The band gaps shown for these 11 crystals of space group P6_3mc come from LDA calculations run in Quantum ESPRESSO. The crystal structures were relaxed with PBE+D3(BJ) beforehand. Unlike the other columns, the mean atomic mass follows directly from the formula.

| crystal | mean atomic mass (u) | band gap (eV) |
|---|---|---|
| ZrS2 | 51.78 | 0.685 |
| NbS2 | 52.34 | 0.000 |
| TiSeS | 52.97 | 0.000 |
| SnS2 | 60.94 | 0.856 |
| NbSeS | 67.98 | 0.000 |
| MoSeS | 68.99 | 0.618 |
| GaSe | 74.35 | 0.549 |
| HfS2 | 80.87 | 0.828 |
| HfSeS | 96.51 | 0.000 |
| WSeS | 98.29 | 0.746 |
| WTeSe | 130.14 | 0.622 |

A near match in mean atomic mass (67.98 u for NbSeS, 68.99 u for MoSeS) comes with a clear gap in band gap (0.000 eV against 0.618 eV). In this table, the mean atomic mass and the band gap show no clear relation.